# Computed maximum atomic spin moment, gap between filled and empty levels, distance to the site's neighbours and change in volume per atom for a set of point defects in crystals that contain aluminium

The table lists the maximum atomic spin moment, gap between filled and empty levels, distance to the site's neighbours and change in volume per atom of 6 point defects in crystals that contain aluminium, calculated with PBE in VASP.

| crystal | crystal structure | defect | max. spin moment of an atom (μB) | gap between filled and empty levels (eV) | mean distance to neighbours (Å) | change in volume (%) |
|---|---|---|---|---|---|---|
| GaAlN2 | C222 | Hg-doped, −0.5% biaxial strain in the (110) plane, cell of 32 atoms | 0.10 | 0.000 | 2.23 | 2.363 |
| LaYAlGaO6 | R3 | Cd-doped, cell of 40 atoms | 0.07 | 0.000 | 2.20 | 5.071 |
| AlN | zinc blende | Cd-doped, cell of 54 atoms | 0.12 | 0.000 | 2.17 | 1.750 |
| ScAlO3 | R3c | 25% Pb | 0.23 | 0.118 | 2.36 | 11.671 |
| AlBN2 | P-4m2 | Pb-doped, cell of 32 atoms | 0.14 | 0.175 | 2.16 | 4.889 |
| AlGaO3 | C2/m | 8.33% N | 0.46 | 0.382 | 2.02 | 1.499 |

In general, a larger maximum atomic spin moment goes with a larger gap between filled and empty levels in this table, although the relation does not hold for every pair. One deviation is found for ScAlO3 with 25% Pb and Pb-doped AlBN2. The maximum atomic spin moment is 0.23 μB for ScAlO3 with 25% Pb and 0.14 μB for Pb-doped AlBN2, while the gap between filled and empty levels is 0.118 eV and 0.175 eV, so the gap between filled and empty levels of ScAlO3 with 25% Pb is smaller despite its larger maximum atomic spin moment.